## Crystals that contain yttrium: band gap, formation energy and mean nearest-neighbour distance

Calculations with PBE in CP2K 2026.2 gave the band gap, formation energy and mean nearest-neighbour distance shown here. The table contains 17 crystals that contain yttrium.

| crystal | structure | band gap (eV) | formation energy (eV/atom) | mean nearest-neighbour distance (Å) |
|---|---|---|---|---|
| YAlO3 | R-3 | 4.781 | -3.1476 | 1.985 |
| Y2SiGeO7 | Cm | 4.365 | -2.8560 | 1.796 |
| YHO2 | P2_1/m | 4.240 | -2.6617 | 1.625 |
| La2YScO6 | Pm | 3.462 | -3.3943 | 2.160 |
| YTaO4 | P-4m2 | 2.397 | -3.0953 | 2.097 |
| Rb2Y2S3O | Pm | 2.300 | -2.0658 | 2.697 |
| YV2InO8 | I-4 | 1.876 | -2.4758 | 1.840 |
| Y2GaN3 | Cm | 1.629 | -1.1168 | 2.114 |
| K2LaYTe4 | C2/m | 1.361 | -1.4726 | 3.249 |
| Y2AlGaN4 | Pm | 1.171 | -1.0895 | 2.019 |
| YGa3InN5 | Imm2 | 0.527 | -0.2240 | 2.173 |
| Y3AlN4 | R-3m | 0.396 | -1.4648 | 2.346 |
| YNb | Cm | 0.000 | 0.2947 | 2.916 |
| Y2CO | R-3m | 0.000 | -1.7603 | 2.473 |
| LaYMgOs | F-43m | 0.000 | 0.0511 | 3.156 |
| KYPt2Bi2 | Pmm2 | 0.000 | -0.4299 | 2.900 |
| LaYPt4Sn4 | P4mm | 0.000 | -0.7234 | 2.799 |

The band gap and the formation energy tend to move in opposite directions. Where the band gap is larger, the formation energy is mostly lower. Against the trend, the formation energy of Y2AlGaN4 is higher than that of Y2CO, at -1.0895 eV/atom against -1.7603 eV/atom. This holds although the band gap of Y2AlGaN4 is larger, at 1.171 eV against 0.000 eV.

Y2SiGeO7 and La2YScO6 form one more exception. With 4.365 eV, Y2SiGeO7 has a larger band gap than La2YScO6 with 3.462 eV. Even so, Y2SiGeO7 has a higher formation energy, at -2.8560 eV/atom against -3.3943 eV/atom. A mean band gap of 2.928 eV holds for the 8 crystals that contain oxygen. The remaining crystals give a mean of 0.565 eV.

Measured band gaps are usually larger than those calculated with PBE.